## Computed band gap, maximum atomic spin moment, mean nearest-neighbour distance and density of states near the Fermi level for films with (100) faces that contain oxygen

Using VASP 6.6.1, PBE calculations were carried out for 7 films with (100) faces that contain oxygen. The table holds their calculated band gap, maximum atomic spin moment, mean nearest-neighbour distance and density of states near the Fermi level.

\begin{tabular}{lrrrrrr}
\hline
crystal & crystal structure & film & band gap (eV) & max. spin moment of an atom (μB) & mean nearest-neighbour distance (Å) & DOS within 0.2 eV of the Fermi level (states/eV per atom) \\
\hline
PtRuO4(100) & Cmmm & 6.4 Å & 0.00 & 0.62 & 1.96 & 0.61 \\
CrO2(100) & P4\_2/mnm & 4.4 Å & 0.00 & 2.07 & 1.80 & 0.33 \\
IrSnO4(100) & Cmmm & 13.3 Å & 0.00 & 0.41 & 2.00 & 0.50 \\
VO2(100) & – & 9 Å, O at the surface & 0.00 & 1.38 & 1.84 & 0.40 \\
VMnO4(100) & – & 10 Å, O at the surface & 0.00 & 3.56 & 1.85 & 0.21 \\
Mg3Zn2Cu3O8(100) & – & 8 Å, Cu at the surface & 0.00 & 0.12 & 2.08 & 0.37 \\
NbVO4(100) & P-42\_1m & 4.7 Å & 0.00 & 1.73 & 1.87 & 0.42 \\
\hline
\end{tabular}

Crystals with a larger mean nearest-neighbour distance mostly had a smaller maximum atomic spin moment. Against this, VMnO4(100) had a larger mean nearest-neighbour distance than CrO2(100) (1.85 Å and 1.80 Å), while its maximum atomic spin moment was larger (3.56 μB and 2.07 μB). The mean nearest-neighbour distance hardly differed between VO2(100) (1.84 Å) and VMnO4(100) (1.85 Å), while the maximum atomic spin moment did: 1.38 μB against 3.56 μB.